We ran MACE-MPA-0 calculations in MACE for 10 chromium-doped crystals. The table shows the resulting distance to the site's neighbours and change in volume per atom.

| crystal | crystal structure | defect | mean distance to neighbours (Å) | change in volume (%) |
|---|---|---|---|---|
| CaF2 | fluorite | Cr-doped, cell of 24 atoms | 2.3418 | −1.47 |
| AuSn | NiAs type | Cr-doped, cell of 32 atoms | 2.8182 | −0.81 |
| AlRu | CsCl type | Cr-doped, cell of 32 atoms | 2.5608 | −0.44 |
| MnHgSe2 | Cm | Cr-doped, cell of 32 atoms | 2.5549 | −0.43 |
| Ir | fcc | Cr-doped, cell of 27 atoms | 2.6798 | −0.24 |
| SiGeO4 | P2_1/c | Cr-doped, cell of 48 atoms | 1.9541 | 0.06 |
| FeNi3 | Cu3Au type | Cr-doped, cell of 32 atoms | 2.5127 | 0.27 |
| Ba2CoH6O6 | P2_1/c | Cr-doped, cell of 60 atoms | 2.0680 | 0.66 |
| ZrSiO4 | I4_1/amd | Cr-doped, cell of 48 atoms | 1.7610 | 0.93 |
| Cu2O | Pn-3m | Cr-doped, cell of 24 atoms | 1.9811 | 1.34 |

A larger change in volume per atom tends to go with a smaller distance to the site's neighbours. The trend fails for Cr-doped Ir and Cr-doped CaF2. Cr-doped Ir has the larger change in volume per atom of the two, −0.24 % against −1.47 %. Still, its distance to the site's neighbours is larger, at 2.6798 Å against 2.3418 Å. Cr-doped Ba2CoH6O6 and Cr-doped SiGeO4 are also an exception. Cr-doped Ba2CoH6O6 has the larger change in volume per atom (0.66 % against 0.06 %), but its distance to the site's neighbours is larger: 2.0680 Å against 1.9541 Å.